### Computed degree of spin polarisation near the Fermi level and density of states near the Fermi level for a set of crystals of two elements

The table below lists the degree of spin polarisation near the Fermi level and density of states near the Fermi level of 14 crystals of two elements. All values were calculated with PBE using SIESTA. The crystal structures were relaxed beforehand with PBEsol, a different method from the one used for these values.

| crystal | structure | degree of spin polarisation (%) | DOS within 0.2 eV of the Fermi level (states/eV per atom) |
|---|---|---|---|
| Ni3Au2 | R-3m | 71.72 | 1.33 |
| TiCo3 | Cu3Au type | 46.53 | 1.27 |
| CoRu | Cm | 3.61 | 1.26 |
| AgRu | Cmmm | 6.32 | 1.21 |
| MnFe2 | P-3m1 | 52.25 | 1.20 |
| AlFe | CsCl type | 76.43 | 1.06 |
| FeCo | I4_1/amd | 54.35 | 1.03 |
| Co5Ru3 | P3m1 | 14.07 | 1.00 |
| CoRu2 | P6_3/mmc | 2.64 | 0.99 |
| VGa3 | Pm-3n | 34.20 | 0.83 |
| Fe2O3 | R-3c | 96.96 | 0.79 |
| MnNi | CsCl type | 66.11 | 0.74 |
| MnB | Pnma | 28.46 | 0.49 |
| VO2 | P4_2/mnm | 95.82 | 0.47 |

Knowing the degree of spin polarisation near the Fermi level of a crystal here tells us little about its density of states near the Fermi level. On average, the degree of spin polarisation near the Fermi level is 6.66 % for the 4 crystals that contain ruthenium and 62.28 % for the rest.